Using PBEsol calculations run in GPAW 26.7.0, the maximum atomic spin moment and formation energy were determined for 8 crystals that contain nickel. The results are shown below.

```
crystal             max. spin moment of an atom (μB)  formation energy (eV/atom)
TiMnNiO4 (Imma)                                 4.08                       -1.83
Co2NiCuPt2 (Pmm2)                               1.85                       -0.04
FeCoNiPt (P4/mmm)                               2.81                       -0.07
MnNiRuGe (F-43m)                                3.20                       -0.16
CoNiRhRu (Pm)                                   1.77                        0.11
MnFeNi2 (I-4m2)                                 2.93                        0.06
Mn2FeCoNi12 (Pmmm)                              3.13                       -0.06
Fe8Ni3Cu (P-3m1)                                2.48                        0.09
```

Sorting the crystals by formation energy reveals a general tendency for the maximum atomic spin moment to be smaller where the formation energy is higher. Comparing MnFeNi2 with Co2NiCuPt2 shows a departure from the tendency: MnFeNi2 has the higher formation energy (0.06 eV/atom versus -0.04 eV/atom) but the larger maximum atomic spin moment (2.93 μB versus 1.85 μB).